Using Quantum ESPRESSO 7.5 with WC, we computed the minimum direct gap and mean nearest-neighbour distance for a set of 6 crystals that contain oxygen, listed in the table that follows.

```
crystal    structure  minimum direct gap (eV)  mean nearest-neighbour distance (Å)
LaYO3           P3m1                     4.34                               2.3098
HfO2        P4_2/mnm                     3.95                               2.0851
MgGa4CdO8      F-43m                     2.24                               2.0115
In2MoO6     P4_2/mnm                     0.90                               1.9667
Al2MoO6     P4_2/mnm                     0.82                               1.8921
Ga2MoO6     P4_2/mnm                     0.59                               1.9247
```

At the top of the range, the minimum direct gap of LaYO3 is largest, at 4.34 eV. At the bottom sits Ga2MoO6, with 0.59 eV. Crystals with a larger mean nearest-neighbour distance mostly have a larger minimum direct gap as well, though the trend is not strict. Compare Ga2MoO6 with Al2MoO6: the mean nearest-neighbour distance is larger for Ga2MoO6 (1.9247 Å against 1.8921 Å), while the minimum direct gap is smaller (0.59 eV against 0.82 eV).